Volume per atom and Poisson's ratio for crystals that contain lithium

I computed volume per atom and Poisson's ratio for 9 crystals that contain lithium with PET-MAD-S 1.6, using UPET 0.3.1. The results are in the table.

| crystal | structure | volume per atom (Å³) | Poisson's ratio |
|---|---|---|---|
| LiI | rock salt | 26.8 | 0.211 |
| Li2BrCl | P4/mmm | 18.6 | 0.236 |
| Li2La | P6/mmm | 26.5 | 0.279 |
| LiAlAg2 | Heusler | 15.6 | 0.294 |
| LiMg2GaS4 | I-42m | 21.5 | 0.319 |
| Li3Zn | Fm-3m | 16.2 | 0.357 |
| Li3Au | Fm-3m | 15.3 | 0.367 |
| LiAs | P4/mmm | 16.1 | 0.379 |
| Li4AgF5 | R-3m | 9.2 | 0.393 |

Crystals with a higher Poisson's ratio mostly have a smaller volume per atom. One exception: Li3Zn has a higher Poisson's ratio than LiAlAg2, 0.357 against 0.294, but its volume per atom is larger, 16.2 Å³ against 15.6 Å³. The Poisson's ratio is highest for Li4AgF5, with 0.393, and lowest for LiI, with 0.211.